Point defects in crystals that contain selenium: maximum atomic spin moment and substitution energy

For 8 point defects in crystals that contain selenium, the maximum atomic spin moment and substitution energy were computed with PBEsol, using VASP. The results are given in the table.

```
crystal	crystal structure	defect	max. spin moment of an atom (μB)	substitution energy (eV)
MgSe2	Pa-3	Br-doped, cell of 24 atoms	0.40	0.019
VTl3Se4	I-43m	P-doped, cell of 32 atoms	0.15	2.204
GaCuSe2	I-42d	Ni-doped, cell of 32 atoms	0.60	0.576
Mg2SeS	R3m	In-doped, cell of 28 atoms	0.24	2.567
Zn3CdSeS3	R3m	Sb-doped, cell of 32 atoms	0.24	2.686
MgSe	wurtzite	Sb-doped, cell of 48 atoms	0.28	3.886
Mg2Mn3AlSe8	R-3m	Cu-doped, cell of 28 atoms	3.59	1.494
ZnAg2GeSe4	I-4	Cl-doped, cell of 32 atoms	0.17	0.108
```

The substitution energy ranges from 0.019 eV for Br-doped MgSe2 to 3.886 eV for Sb-doped MgSe. In this table there is no clear relation between the maximum atomic spin moment and the substitution energy. Each defect is neutral, and its energy is taken relative to the pure elements with which atoms are exchanged.